**Volume per atom and density across crystals of two elements**

The table lists the volume per atom and density of 7 crystals of two elements, calculated with OLYP in GPAW.

| crystal | structure | volume per atom (Å³) | density (g/cm³) |
|---|---|---|---|
| InAs | wurtzite | 30.31 | 5.198 |
| CdS | wurtzite | 27.03 | 4.438 |
| GaAs | wurtzite | 24.44 | 4.914 |
| GaP | wurtzite | 21.61 | 3.869 |
| SnO2 | rutile | 12.59 | 6.626 |
| GaN | wurtzite | 12.20 | 5.698 |
| SiC | P6_3mc | 10.49 | 3.174 |

In this table, density and volume per atom show no clear relation. To get the density, divide the mean atomic mass (in u) by the volume per atom (in Å³) and multiply by 1.6605, which gives g/cm³. SnO2 has the highest density in the table, 6.626 g/cm³, and SiC the lowest density, 3.174 g/cm³.